The table below holds the density of states near the Fermi level, distance to the site's neighbours and change in volume per atom of 12 point defects in crystals that contain copper. All values were calculated with PBEsol in GPAW.

| crystal | crystal structure | defect | DOS within 0.4 eV of the Fermi level (states/eV per atom) | mean distance to neighbours (Å) | change in volume (%) |
|---|---|---|---|---|---|
| Cu4AgRh3 | P3m1 | 25% Mn | 0.849 | 2.5751 | -1.432 |
| Cu2AuSn3 | P6_3/mmc | In-doped, cell of 36 atoms | 0.327 | 2.7619 | -0.185 |
| CuAsS | Pnma | Ge-doped, cell of 24 atoms | 0.187 | 2.4174 | -0.145 |
| Cu3Ge | P-6m2 | 8.33% Fe | 0.513 | 2.6075 | 0.306 |
| YCu | CsCl type | Ag-doped, cell of 32 atoms | 0.709 | 3.0296 | 0.938 |
| Cu3Pd | P4/mmm | 25% Au, −2% biaxial strain in the (001) plane | 0.308 | 2.6083 | 1.001 |
| CuAu3 | Cmmm | 25% Pt | 0.305 | 2.8450 | 1.176 |
| CoCu2 | fluorite | 12.5% Ru | 1.270 | 2.4419 | 1.626 |
| Cu3Se2 | Cmm2 | Br-doped, cell of 30 atoms | 0.439 | 2.8696 | 1.870 |
| SrCuP | P6_3/mmc | Sn-doped, cell of 24 atoms | 0.190 | 2.5369 | 3.652 |
| Ti2AlCu | Cmmm | 25% Zr | 0.933 | 2.8048 | 5.195 |
| AlNiCu | P3m1 | 25% Cd | 0.580 | 2.7030 | 6.049 |

In this table, the change in volume per atom and the distance to the site's neighbours show no clear connection. No crystal in the table exceeds the change in volume per atom of AlNiCu with 25% Cd (6.049 %), and none falls below that of Cu4AgRh3 with 25% Mn (-1.432 %).